## Volume per atom, lattice parameter c and density calculated for crystals of space group P6_3/mcm

Listed below are 18 crystals of space group P6_3/mcm together with their volume per atom, lattice parameter c and density. Each value comes from a calculation with PBEsol in the unnamed code.

| crystal | volume per atom (Å³) | c (Å) | density (g/cm³) |
|---|---|---|---|
| La5Sn3 | 32.8 | 6.81 | 6.647 |
| Th5Bi3 | 30.8 | 6.40 | 12.040 |
| La5Pb3Cl | 30.3 | 6.78 | 8.220 |
| Th5Sn3 | 29.9 | 6.35 | 10.517 |
| La5Pb3C | 29.7 | 6.79 | 8.256 |
| Th5Sb3 | 29.4 | 6.35 | 10.752 |
| Lu5Sn3 | 25.4 | 6.27 | 10.070 |
| Zr5Sn3 | 22.1 | 5.73 | 7.632 |
| Hf5GaSn3 | 20.2 | 5.75 | 12.051 |
| Hf5CuSn3 | 19.9 | 5.75 | 12.153 |
| Hf5Ge3 | 18.6 | 5.49 | 12.410 |
| Hf3Ti2Ga3 | 17.7 | 5.39 | 9.872 |
| Ta5Si3 | 15.7 | 5.22 | 13.044 |
| Ti5Ge3 | 15.7 | 5.15 | 6.059 |
| Ti5Ga4 | 15.5 | 5.33 | 6.153 |
| W5Ge3 | 15.1 | 5.14 | 15.630 |
| Mo5Ge3 | 15.0 | 5.09 | 9.668 |
| Zr3C2N | 12.4 | 5.35 | 6.963 |

The volume per atom and the lattice parameter c mostly move in the same direction. A crystal with a larger volume per atom usually also has a larger lattice parameter c. One exception: Ti5Ge3 has a larger volume per atom than Zr3C2N (15.7 Å³ against 12.4 Å³), while the lattice parameter c of Ti5Ge3 is smaller (5.15 Å against 5.35 Å). In the comparison of Th5Bi3 with La5Pb3C, the tendency is broken as well. The volume per atom is 30.8 Å³ for Th5Bi3 and 29.7 Å³ for La5Pb3C, so Th5Bi3 has the larger volume per atom. The lattice parameter c of Th5Bi3 is still smaller, with 6.40 Å against 6.79 Å.